## Debye temperature and density for a set of crystals that contain hafnium

Calculations with SevenNet-l3i5, carried out in SevenNet, give the Debye temperature and density of the 14 crystals that contain hafnium listed below. Some of these crystals exist only on paper, and calculations like these do not show which of them can be made.

| crystal | elastic Debye temperature (K) | density (g/cm³) |
|---|---|---|
| Hf3W3Si2C4 (P3m1) | 346.1 | 12.3 |
| Hf3NbO8 (Amm2) | 306.2 | 9.3 |
| HfTi2Pb3O9 (Pmm2) | 257.7 | 8.3 |
| Ba3HfNb2O9 (P4/mmm) | 460.3 | 7.0 |
| LiHf2BiO6 (R3) | 350.4 | 8.4 |
| HfWCN (P3m1) | 403.4 | 14.5 |
| Hf2TiO6 (C222) | 229.9 | 4.0 |
| Zr2Hf4C3N3 (Pm) | 507.0 | 10.9 |
| HfV3N4 (P4/mmm) | 413.4 | 8.4 |
| Ba3HfSn2O9 (Cmmm) | 479.7 | 7.3 |
| SrHfAl2O6 (P4/mmm) | 628.1 | 6.8 |
| CsHf2AlS5O (Amm2) | 289.1 | 4.8 |
| ZrHf2NbO8 (Amm2) | 346.5 | 8.1 |
| HfSiGe2O8 (Pmmm) | 646.9 | 6.5 |

With 14.5 g/cm³, HfWCN shows the highest density of the set, whereas Hf2TiO6, at 4.0 g/cm³, shows the lowest density. Here, density and Debye temperature vary without any clear connection between them. Averaged over the 3 crystals that contain carbon, the density is 12.6 g/cm³. For the remaining crystals the mean is 7.2 g/cm³.